## Crystals of space group P4/mmm: minimum direct gap, density and mean nearest-neighbour distance

The minimum direct gap, density and mean nearest-neighbour distance listed here for 9 crystals of space group P4/mmm are calculated values. We obtained them with PBE in CP2K 2026.2. The column with the mean atomic mass was not calculated. It is simply worked out from the chemical formula.

\begin{tabular}{lrrrr}
\hline
crystal & minimum direct gap (eV) & mean atomic mass (u) & density (g/cm³) & mean nearest-neighbour distance (Å) \\
\hline
Ba2SeS & 2.038 & 96.4 & 4.5 & 3.281 \\
K2PdCl4 & 1.360 & 46.6 & 2.5 & 2.617 \\
CaCdO2 & 0.993 & 46.1 & 5.5 & 2.407 \\
Y3ClO4 & 2.174 & 45.8 & 4.4 & 2.364 \\
SrZnF4 & 3.992 & 38.2 & 4.6 & 2.325 \\
SrCaZr2O6 & 3.630 & 40.6 & 4.7 & 2.251 \\
ScTaPb2O6 & 2.016 & 73.6 & 8.9 & 2.155 \\
CaTi2ZnO6 & 1.058 & 29.7 & 4.3 & 2.087 \\
InHF2 & 1.887 & 38.5 & 3.7 & 2.002 \\
\hline
\end{tabular}

- Ba2SeS has the largest mean nearest-neighbour distance in the table, at 3.281 Å. The smallest mean nearest-neighbour distance belongs to InHF2, at 2.002 Å.
- As a rule, the mean nearest-neighbour distance is larger where the mean atomic mass is higher. This is a tendency, not a strict law.
- ScTaPb2O6 and Y3ClO4 are an example where the tendency fails: the mean atomic mass of ScTaPb2O6 is higher (73.6 u against 45.8 u), and still its mean nearest-neighbour distance, 2.155 Å, is smaller than the 2.364 Å found for Y3ClO4.